All values in the table below are results of calculations with PET-MAD-S 1.6 in UPET. They give the elastic constant C44 and Young's modulus of 8 crystals of space group P4/mmm.

| crystal | C44 (GPa) | Young's modulus (GPa) |
|---|---|---|
| La2MgInAg4 | 4.9 | 16.8 |
| MgZr2Ti | 44.2 | 66.9 |
| InPt6Bi | 70.3 | 156.9 |
| Lu6ZnGeC2 | 62.9 | 172.3 |
| TiMo3 | 68.4 | 198.2 |
| Na2TiWO6 | 70.6 | 255.3 |
| Sc2InN3 | 142.6 | 326.9 |
| Sc2AlN3 | 196.6 | 412.7 |

The elastic constant C44 and the Young's modulus tend to rise together across the table. The tendency does not hold for InPt6Bi and Lu6ZnGeC2. With an elastic constant C44 of 70.3 GPa, InPt6Bi exceeds Lu6ZnGeC2 (62.9 GPa), but the Young's modulus of InPt6Bi, 156.9 GPa, is lower than that of Lu6ZnGeC2, 172.3 GPa. The highest Young's modulus in the table belongs to Sc2AlN3, with 412.7 GPa, and the lowest to La2MgInAg4, with 16.8 GPa.